Here are the outward shift of the neighbours, defect formation energy and gap between filled and empty levels I calculated for 8 tellurium vacancies in crystals that contain selenium, using PBEsol as implemented in VASP.

| crystal | crystal structure | defect | mean outward shift of neighbours (Å) | defect formation energy (eV) | gap between filled and empty levels (eV) |
|---|---|---|---|---|---|
| BiSbTeSe2 | – | Te vacancy (next to 4 Bi and 2 Sb), sheet, cell of 19 atoms | -0.1 | 1.743 | 0.00 |
| TeSe5 | C2 | Te vacancy, cell of 35 atoms | -0.2 | 1.258 | 0.00 |
| CdPbTeSe | R3m | Te vacancy, +3% biaxial strain in the (0001) plane, cell of 27 atoms | -0.1 | 1.766 | 0.03 |
| Cd4Te2SeS | Pm | Te vacancy (site 1 of 2), cell of 31 atoms | -0.3 | 1.723 | 0.60 |
| Zn6Te5Se | P3m1 | Te vacancy (site 4 of 5), cell of 35 atoms | -0.4 | 3.102 | 0.69 |
| Cd2PbTe2Se | Cm | Te vacancy (site 4 of 4), cell of 35 atoms | -0.7 | 1.932 | 0.73 |
| ZnCd2Te2Se | P3m1 | Te vacancy (next to 1 Cd and 3 Zn), cell of 23 atoms | -0.1 | 2.830 | 0.81 |
| Cd2TeSe | R3m | Te vacancy, cell of 27 atoms | -0.4 | 2.010 | 0.87 |

No crystal in the table has a defect formation energy above that of the Te vacancy in Zn6Te5Se, which is 3.102 eV, or below that of the Te vacancy in TeSe5, which is 1.258 eV. The defect formation energy follows the gap between filled and empty levels fairly well, in the sense that crystals whose gap between filled and empty levels is larger mostly have a higher defect formation energy too. An example that does not follow the pattern is the Te vacancy in Cd2TeSe, whose gap between filled and empty levels of 0.87 eV exceeds the 0.69 eV of the Te vacancy in Zn6Te5Se, while the defect formation energy of the Te vacancy in Cd2TeSe (2.010 eV) is lower than that of the Te vacancy in Zn6Te5Se (3.102 eV).

These are neutral defects, and their energies assume the atoms are exchanged with the pure elements.